Maximum atomic spin moment and density of states near the Fermi level of point defects in crystals that contain silicon

These are calculated values, not measured ones: maximum atomic spin moment and density of states near the Fermi level for 12 point defects in crystals that contain silicon, computed with r2SCAN using the unnamed plane-wave code. All geometries come from an earlier relaxation with PBEsol.

```
crystal,crystal structure,defect,max. spin moment of an atom (μB),DOS within 0.4 eV of the Fermi level (states/eV per atom)
CeRu2Si2,I4/mmm,10% Ni,0.72,0.880
LaCoSi,P4/nmm,"Si-on-Co antisite, cell of 24 atoms",0.76,0.519
ThCo2Si2,I4/mmm,"As-doped, cell of 25 atoms",0.85,0.569
CoPdSi,P-62m,"Ge-doped, cell of 27 atoms",1.15,0.509
ZrTiCoSi2,I-4m2,"Hf-doped, cell of 25 atoms",1.19,0.581
LaMnSi2,Cmcm,"Mn interstitial, cell of 33 atoms",2.17,0.429
CrCo3Si4,R3,"Si vacancy (next to 6 Co, 1 Cr and 6 Si), cell of 31 atoms",2.25,0.465
ThCr2Si2,I4/mmm,"Zr-doped, cell of 25 atoms",2.72,0.486
Ni2Pd2SiGe3,Pm,"12.5% Mn, +3% biaxial strain in the (001) plane",2.78,0.303
Mn2GaCo4Si,R-3m,"Mn-on-Si antisite, cell of 32 atoms",3.04,0.463
MnCo2Si,Heusler,"Hg-doped, cell of 32 atoms",3.13,0.353
Mn3Ni2Si,Fd-3m,"Si-on-Ni antisite, cell of 24 atoms",3.62,0.420
```

The Si-on-Ni antisite in Mn3Ni2Si has the largest maximum atomic spin moment in the table at 3.62 μB, and CeRu2Si2 with 10% Ni the smallest maximum atomic spin moment at 0.72 μB. There is a tendency for the maximum atomic spin moment to be smaller where the density of states near the Fermi level is higher. The trend breaks for Hf-doped ZrTiCoSi2 and the Si-on-Co antisite in LaCoSi. Although Hf-doped ZrTiCoSi2 has the higher density of states near the Fermi level of the two (0.581 states/eV per atom and 0.519 states/eV per atom), its maximum atomic spin moment is larger, at 1.19 μB against 0.76 μB. The same happens with Zr-doped ThCr2Si2 and the Mn interstitial in LaMnSi2. Although Zr-doped ThCr2Si2 has the higher density of states near the Fermi level, 0.486 states/eV per atom against 0.429 states/eV per atom, its maximum atomic spin moment of 2.72 μB is larger than that of the Mn interstitial in LaMnSi2, which is 2.17 μB. The mean maximum atomic spin moment is 2.99 μB among the 4 crystals that contain manganese and 1.55 μB among the others.